Calculated transverse speed of sound and mean nearest-neighbour distance of crystals that contain tellurium

Using LDA as implemented in VASP 6.6.1, the transverse speed of sound and mean nearest-neighbour distance were computed for 17 crystals that contain tellurium. The table summarizes these values. The mean atomic mass is derived from the composition given by the formula, not from any calculation.

```
crystal        structure  transverse speed of sound (km/s)  mean nearest-neighbour distance (Å)  mean atomic mass (u)
Li2TeO3               Cc                              2.42                               1.9101                 31.58
Mg6SiTe2C          Fm-3m                              3.15                               2.4243                 44.11
Zn2TeSe             P3m1                              2.17                               2.4655                 84.33
Mg3TeS2             P3m1                              2.32                               2.4757                 44.11
ZnTe            wurtzite                              2.08                               2.6001                 96.49
GaAgTe2            I-42d                              1.79                               2.6384                108.20
GaInAg2Te4           I-4                              1.68                               2.6631                113.84
BaLiTeF           P4/nmm                              2.15                               2.6690                 72.72
K2TeCl6            Fm-3m                              1.82                               2.7265                 46.50
AgInTe2            I-42d                              1.59                               2.7315                119.47
CdTe         zinc blende                              1.58                               2.7812                120.00
HgCdTe2            P-4m2                              1.45                               2.7856                142.05
Pb3TeSeS            P3m1                              1.93                               3.0058                143.37
CsYTe2              R-3m                              1.86                               3.2103                119.25
SrTe           rock salt                              2.14                               3.2698                107.61
K2Te        antifluorite                              1.65                               3.4382                 68.60
Cs2Te       antifluorite                              0.99                               3.7399                131.14
```

A higher transverse speed of sound usually goes together with a lower mean atomic mass in this table. The comparison of Pb3TeSeS with K2Te runs against this pattern. Although Pb3TeSeS has a higher transverse speed of sound (1.93 km/s versus 1.65 km/s), its mean atomic mass of 143.37 u is higher than that of K2Te (68.60 u). The same kind of departure appears when SrTe is compared with K2TeCl6. At 2.14 km/s, the transverse speed of sound of SrTe is higher than that of K2TeCl6, which is 1.82 km/s, but the mean atomic mass of SrTe, at 107.61 u, is higher than the value of 46.50 u for K2TeCl6. Little separates GaAgTe2 and K2TeCl6 in transverse speed of sound (1.79 km/s and 1.82 km/s), but their mean atomic mass clearly differs, at 108.20 u and 46.50 u respectively.